### Crystals of space group Pm compared by minimum direct gaps

We calculated the minimum direct gaps of 9 crystals of space group Pm with LDA, running the calculations in SIESTA. The table gathers the results. The geometry of each crystal comes from an earlier relaxation with r2SCAN+D3(BJ), a separate method. The mean atomic mass is listed for convenience. It is taken from the formula, not from the calculations.

```
crystal	mean atomic mass (u)	minimum direct gap (eV)
GaIn3Te4	116	0.15
Mo4Te6SeS	105	0.64
W4Se5S3	102	1.39
WSeS	98	1.30
WMoSe3S	91	1.32
ZrPtSe2S2	85	0.60
WMoTeS3	84	1.51
WMoSe2S2	84	1.32
WMoSeS3	76	1.53
```

Of all the crystals listed, WMoSeS3 has the largest minimum direct gap and GaIn3Te4 the smallest minimum direct gap, with 1.53 eV and 0.15 eV. A crystal with a larger minimum direct gap will, more often than not, have a lower mean atomic mass. The trend breaks for W4Se5S3 and ZrPtSe2S2: W4Se5S3 has a larger minimum direct gap (1.39 eV, against 0.60 eV for ZrPtSe2S2), but the mean atomic mass of W4Se5S3 is higher, at 102 u against 85 u. The 6 crystals that contain tungsten have a mean minimum direct gap of 1.40 eV. For the others the mean is 0.46 eV.